The band gaps of 8 crystals that contain caesium were computed at the MS2 level with GPAW 26.7.0. The table below gives the results. Structure relaxation had been done earlier with PBE. The mean atomic mass column followed directly from each formula and was not calculated.

| crystal | structure | mean atomic mass (u) | band gap (eV) |
|---|---|---|---|
| Cs2SnPbI6 | P4/mmm | 135 | 0.8 |
| CsTlSnF6 | P3m1 | 63 | 5.1 |
| Cs2AgBi | Cmcm | 146 | 1.0 |
| CsRb | CsCl type | 109 | 0.0 |
| CsTlAs2F12 | P-1 | 45 | 5.0 |
| CsPbBr3 | cubic perovskite | 116 | 1.9 |
| CsK3I2Br2 | I4/mmm | 83 | 4.4 |
| CsI3 | Pnma | 128 | 2.2 |

Crystals with a higher mean atomic mass mostly had a smaller band gap. Against this, Cs2AgBi had a higher mean atomic mass than CsRb (146 u and 109 u), while its band gap was larger (1.0 eV and 0.0 eV). The band gap was largest for CsTlSnF6, with 5.1 eV, and smallest for CsRb, with 0.0 eV.